The table lists the density of states near the Fermi level and density of 10 crystals that contain titanium, calculated with rMS-RPBEl in VASP. The mean atomic mass was not a calculated result but followed from the formula.

```
crystal   structure  DOS within 0.2 eV of the Fermi level (states/eV per atom)  mean atomic mass (u)  density (g/cm³)
HfTi2C3        Immm                                                        0.1                    52              7.8
ZrTi2C3        Immm                                                        0.1                    37              5.5
Sc2TiN3       P-3m1                                                        0.2                    30              4.6
TiTaIrMo      F-43m                                                        0.3                   129             13.7
TiVIrMo       F-43m                                                        0.3                    97             11.1
Ti2VC3         Immm                                                        0.3                    30              5.2
Ti2N          P-31m                                                        0.8                    37              4.9
Ti3Co4Ag       R-3m                                                        0.8                    61              7.8
ZrTiIrMo      F-43m                                                        0.8                   107             10.8
TiSi      CsCl type                                                        1.4                    38              4.2
```

Of all entries, the density was highest for TiTaIrMo (13.7 g/cm³) and lowest for TiSi (4.2 g/cm³). A higher mean atomic mass tended to go with a higher density. One exception was TiSi: its mean atomic mass was higher than that of Ti2VC3 (38 u against 30 u), yet its density was lower (4.2 g/cm³ against 5.2 g/cm³). With a volume per atom of 15.096 Å³ against 9.776 Å³, TiSi ended up less dense than Ti2VC3 despite its heavier atoms. Across the table, the 3 crystals that contain molybdenum had a mean density of 11.9 g/cm³, and the others one of 5.7 g/cm³.